## Data on films with (110) faces that contain sulfur: density of states near the Fermi level and work function

The values in this table are calculated density of states near the Fermi level and work function for 8 films with (110) faces that contain sulfur, obtained with PBE as implemented in VASP 6.6.1.

| crystal | crystal structure | film | DOS within 0.2 eV of the Fermi level (states/eV per atom) | work function (eV) |
|---|---|---|---|---|
| MgHgS2(110) | P4/mmm | 16.3 Å | 0.20 | 4.8 |
| YInPb2P2S2(110) | – | 12 Å, In at the surface | 0.25 | 4.5 |
| CrS2(110) | I-42d | 7.2 Å | 0.33 | 5.7 |
| HfReTe2S2(110) | Imm2 | 15.8 Å | 0.35 | 4.7 |
| ReMoTe2S2(110) | Imm2 | 5.1 Å | 0.40 | 4.6 |
| Sc3Se2S(110) | – | 12 Å, S at the surface | 0.59 | 2.9 |
| ZrS(110) | P4/nmm | 10.2 Å | 0.61 | 3.1 |
| CoMo2S4(110) | C2/m | 9.2 Å | 0.62 | 4.9 |

Sorting the crystals by density of states near the Fermi level reveals no clear pattern in the work function. CoMo2S4(110) has the highest density of states near the Fermi level, 0.62 states/eV per atom, while MgHgS2(110) has the lowest, 0.20 states/eV per atom.